For 11 crystals of three elements, I calculated the Debye temperature and Young's modulus with MACE-MPA-0+D3(BJ) in MACE 0.3.16. The results are in the table below.

\begin{tabular}{lrrr}
\hline
crystal & structure & elastic Debye temperature (K) & Young's modulus (GPa) \\
\hline
Sn2TeS3 & R-3m & 231.8 & 54.7 \\
NbAsO4 & P-1 & 397.2 & 93.2 \\
Al5In3O12 & P1 & 661.8 & 267.2 \\
AlGa5As6 & C222 & 316.2 & 94.3 \\
LuTaO4 & Immm & 429.5 & 216.8 \\
Ga6As5N & P31m & 295.9 & 83.8 \\
Lu3YO6 & R3 & 412.5 & 196.4 \\
Ba3SrO8 & Immm & 323.6 & 85.5 \\
Sc3In2N5 & R-3m & 636.9 & 293.9 \\
ScInN2 & Fd-3m & 602.2 & 283.1 \\
Zn3SeS2 & C222 & 326.7 & 89.1 \\
\hline
\end{tabular}

The Young's modulus is highest for Sc3In2N5 and lowest for Sn2TeS3, at 293.9 GPa and 54.7 GPa. Crystals with a higher Young's modulus tend, on the whole, to have a higher Debye temperature as well. This does not hold for AlGa5As6 and Zn3SeS2. The Young's modulus of AlGa5As6 is higher, at 94.3 GPa against 89.1 GPa, but its Debye temperature is lower, at 316.2 K against 326.7 K.